Here are calculated maximum shift of a host atom and outward shift of the neighbours for 9 point defects in crystals that contain lutetium. The calculations were done with MACE-MPA-0 in MACE 0.3.16.

<table>
<tr><th>crystal</th><th>crystal structure</th><th>defect</th><th>max. shift of a host atom (Å)</th><th>mean outward shift of neighbours (Å)</th></tr>
<tr><td>LuAlO3</td><td>R3c</td><td>Al vacancy, cell of 39 atoms</td><td>0.43</td><td>0.114</td></tr>
<tr><td>LuTiSi</td><td>P4/nmm</td><td>Ti vacancy, cell of 23 atoms</td><td>0.08</td><td>-0.010</td></tr>
<tr><td>LuSi2</td><td>P6/mmm</td><td>Lu vacancy, cell of 35 atoms</td><td>0.05</td><td>-0.036</td></tr>
<tr><td>LuMnCoSi2</td><td>I-4m2</td><td>Lu-on-Co antisite, cell of 25 atoms</td><td>0.29</td><td>0.290</td></tr>
<tr><td>LuAl3O6</td><td>R3</td><td>Lu vacancy, cell of 39 atoms</td><td>0.17</td><td>0.109</td></tr>
<tr><td>Lu2O3</td><td>Ia-3</td><td>Lu vacancy (site 2 of 2), cell of 39 atoms</td><td>0.32</td><td>0.308</td></tr>
<tr><td>KLuS2</td><td>R-3m</td><td>K vacancy, cell of 27 atoms</td><td>0.09</td><td>0.019</td></tr>
<tr><td>La2LuScO6</td><td>Pm</td><td>O vacancy (site 4 of 6), cell of 29 atoms</td><td>0.28</td><td>0.160</td></tr>
<tr><td>Lu2CdS4</td><td>spinel</td><td>Lu vacancy, cell of 27 atoms</td><td>0.96</td><td>0.257</td></tr>
</table>

I see a general tendency for a larger maximum shift of a host atom to go with a larger outward shift of the neighbours. One exception is the Al vacancy in LuAlO3: its maximum shift of a host atom is larger than that of the Lu-on-Co antisite in LuMnCoSi2 (0.43 Å against 0.29 Å), yet its outward shift of the neighbours is smaller (0.114 Å against 0.290 Å). Of all entries, the Lu vacancy in Lu2CdS4 has the largest maximum shift of a host atom, at 0.96 Å, and the Lu vacancy in LuSi2 has the smallest, at 0.05 Å.